A look at mean nearest-neighbour distance and band gap in crystals that contain arsenic

For 11 crystals that contain arsenic, we calculated the mean nearest-neighbour distance and band gap with r2SCAN, using VASP, and gathered the results in the table. The mean atomic mass is simply worked out from the formula, not calculated like the other properties.

| crystal | mean atomic mass (u) | mean nearest-neighbour distance (Å) | band gap (eV) |
|---|---|---|---|
| GaIn2As2P5 (R3m) | 60.41 | 2.4119 | 0.000 |
| Cu8SbAs3 (Amm2) | 71.24 | 2.4884 | 0.000 |
| Mg4AsBrCl4 (Amm2) | 39.38 | 2.5050 | 3.021 |
| TiCoAs (half-Heusler) | 60.57 | 2.4110 | 1.443 |
| Li6SbAs (P4/nmm) | 29.79 | 2.7132 | 1.352 |
| YAl2InAs4 (P4/mmm) | 69.67 | 2.7414 | 0.000 |
| CaLi2ZrAs4 (P4mm) | 55.61 | 2.6819 | 0.000 |
| AlGa5As2N4 (Cm) | 48.46 | 2.0318 | 0.000 |
| CoAs2 (Pnnm) | 69.59 | 2.3408 | 0.000 |
| ZnSnAsP (Pmm2) | 72.50 | 2.4412 | 0.405 |
| Ga2B3AsN4 (Imm2) | 30.28 | 1.7883 | 0.745 |

No crystal in the table exceeds the mean nearest-neighbour distance of YAl2InAs4, at 2.7414 Å, and none falls below that of Ga2B3AsN4, at 1.7883 Å. In this set, the mean nearest-neighbour distance does not follow the mean atomic mass in any obvious way. A similar mean atomic mass does not guarantee a similar mean nearest-neighbour distance. Li6SbAs and Ga2B3AsN4 are close in mean atomic mass (29.79 u and 30.28 u) yet differ clearly in mean nearest-neighbour distance (2.7132 Å and 1.7883 Å). Keep in mind that some of these crystals exist only on paper, and calculations like these cannot show whether all of them can be made.